This table holds calculated values of the mean nearest-neighbour distance and surface energy for 8 films that contain silicon. The calculations were done in UPET 0.3.1 at the PET-OMat-S level.

```json
[
  {"crystal": "NiRuSi2(001)", "crystal structure": "P2_1", "film": "9.1 Å", "mean nearest-neighbour distance (Å)": 2.3677, "surface energy (J/m²)": 1.8},
  {"crystal": "NbSiC2(11-20)", "crystal structure": "P3m1", "film": "8.0 Å", "mean nearest-neighbour distance (Å)": 1.9248, "surface energy (J/m²)": 1.8},
  {"crystal": "NiMoSi(110)", "crystal structure": "half-Heusler", "film": "4.0 Å", "mean nearest-neighbour distance (Å)": 2.3427, "surface energy (J/m²)": 1.6},
  {"crystal": "Co2NiSiGe(11-20)", "crystal structure": "P-6m2", "film": "7.6 Å", "mean nearest-neighbour distance (Å)": 2.3157, "surface energy (J/m²)": 1.6},
  {"crystal": "CoNiSi4(101)", "crystal structure": "P4/mmm", "film": "12.4 Å", "mean nearest-neighbour distance (Å)": 2.3058, "surface energy (J/m²)": 1.3},
  {"crystal": "NiRuSi4(100)", "crystal structure": "C2/m", "film": "18.6 Å", "mean nearest-neighbour distance (Å)": 2.3469, "surface energy (J/m²)": 1.2},
  {"crystal": "SrAuSi3(100)", "crystal structure": "I4mm", "film": "4.4 Å", "mean nearest-neighbour distance (Å)": 2.6491, "surface energy (J/m²)": 0.7},
  {"crystal": "ZnSiP2(11-20)", "crystal structure": "R3m", "film": "5.7 Å", "mean nearest-neighbour distance (Å)": 2.2406, "surface energy (J/m²)": 0.6}
]
```

Among these crystals, SrAuSi3(100) has the largest mean nearest-neighbour distance, at 2.6491 Å, and NbSiC2(11-20) the smallest mean nearest-neighbour distance, at 1.9248 Å. If we compare the mean nearest-neighbour distance with the surface energy, no consistent pattern appears for these crystals. Although NiRuSi2(001) and NiRuSi4(100) share nearly the same mean nearest-neighbour distance, 2.3677 Å and 2.3469 Å, they differ clearly in surface energy, which is 1.8 J/m² for NiRuSi2(001) and 1.2 J/m² for NiRuSi4(100).